Calculations with PET-MAD-S 1.6+D3(BJ) in UPET 0.3.1 provide the density, Young's modulus, volume per atom and formation energy of the 11 crystals of space group Imm2 gathered in the table below.

```
crystal      density (g/cm³)  Young's modulus (GPa)  volume per atom (Å³)  formation energy (eV/atom)
Ga2InSb3                5.66                  65.46                 30.31                      -0.202
In7P6N                  5.03                  86.60                 23.66                      -0.280
In3SbAsP                5.45                  65.30                 29.07                      -0.280
W2TeSe3                 9.20                  68.70                 22.03                      -0.477
MgHg4Se4S               7.02                  38.99                 27.78                      -0.510
Al4GaAs5                4.07                 101.36                 22.56                      -0.565
Mo2TeSe3                7.03                  77.92                 21.91                      -0.628
Mg5Hg2Te6Se             5.00                  36.54                 32.44                      -0.862
Mg4HgTe5                4.65                  32.75                 33.42                      -0.887
TaNbP2                  8.95                 254.13                 15.57                      -1.106
YScInN3                 6.31                 278.39                 12.75                      -1.439
```

A tendency can be seen between the two properties, in that a larger volume per atom usually comes with a lower Young's modulus. Compare Ga2InSb3 and MgHg4Se4S. Although the volume per atom of Ga2InSb3 is larger (30.31 Å³ against 27.78 Å³), its Young's modulus (65.46 GPa) is higher than the 38.99 GPa of MgHg4Se4S. The Young's moduli range from 32.75 GPa for Mg4HgTe5 up to 278.39 GPa for YScInN3. Averaged over the 3 crystals that contain mercury, the Young's modulus comes to 36.09 GPa, compared with 124.73 GPa for the remainder.